Computed density and formation energy for crystals of space group R3m

We calculated the density and formation energy of 11 crystals of space group R3m. The method was PBEsol, and the runs were done in VASP 6.6.1.

```
crystal	density (g/cm³)	formation energy (eV/atom)
Zr2WSiO8	2.785	-2.6037
ZrTiSnPbO6	6.990	-2.4706
Be4CdS5	3.202	-0.9103
BaZrNi2Sb2	7.128	-0.6946
ZrHfAl4C5	5.602	-0.4266
TiWC	10.852	-0.4237
AlGa4SbAs4	5.051	-0.2766
SrAg4BiSb	8.745	-0.2633
Al3In2SbAs4	4.642	-0.2569
In2AsP	5.199	-0.1930
Ga4InSb5	5.595	-0.0961
```

The formation energy and the density do not track each other here. Knowing one tells you little about the other. Take ZrHfAl4C5 and TiWC. The formation energy barely differs, −0.4266 eV/atom versus −0.4237 eV/atom. The density does differ, 5.602 g/cm³ versus 10.852 g/cm³. These numbers do not show which crystals can actually be made. A few of them exist only on paper.